### Results for sheets that contain molybdenum: band gap, electron affinity and ionisation energy

Below are 7 sheets that contain molybdenum. For each, the band gap, electron affinity and ionisation energy were calculated. The calculations used HSE06 in VASP 6.6.1. The geometries were not relaxed in these runs. They had been relaxed with PBE+D3(BJ) before.

<table>
<tr><th>crystal</th><th>form</th><th>band gap (eV)</th><th>electron affinity (eV)</th><th>ionisation energy (eV)</th></tr>
<tr><td>Mo2TeS3</td><td>2 layers</td><td>1.627</td><td>4.644</td><td>6.271</td></tr>
<tr><td>WMoS4</td><td>3 layers</td><td>1.590</td><td>4.054</td><td>5.644</td></tr>
<tr><td>MoS2</td><td>turned 180°, S over Mo</td><td>1.822</td><td>4.025</td><td>5.847</td></tr>
<tr><td>MoTe4Br</td><td>single layer</td><td>1.618</td><td>3.949</td><td>5.567</td></tr>
<tr><td>WMoSe4</td><td>2 layers</td><td>1.684</td><td>3.737</td><td>5.421</td></tr>
<tr><td>MoSe2</td><td>single layer</td><td>2.140</td><td>3.595</td><td>5.735</td></tr>
<tr><td>MoTeSe</td><td>single layer</td><td>1.853</td><td>3.501</td><td>5.354</td></tr>
</table>

Crystals with a larger electron affinity mostly have a smaller band gap. Mo2TeS3 is an exception. Its electron affinity is larger than that of WMoS4, 4.644 eV against 4.054 eV. Yet its band gap is larger, 1.627 eV against 1.590 eV. Averaged over the 3 crystals that contain selenium, the electron affinity is 3.611 eV. Averaged over the others, it is 4.168 eV. In electron affinity, Mo2TeS3 leads the table with 4.644 eV. MoTeSe comes last with 3.501 eV.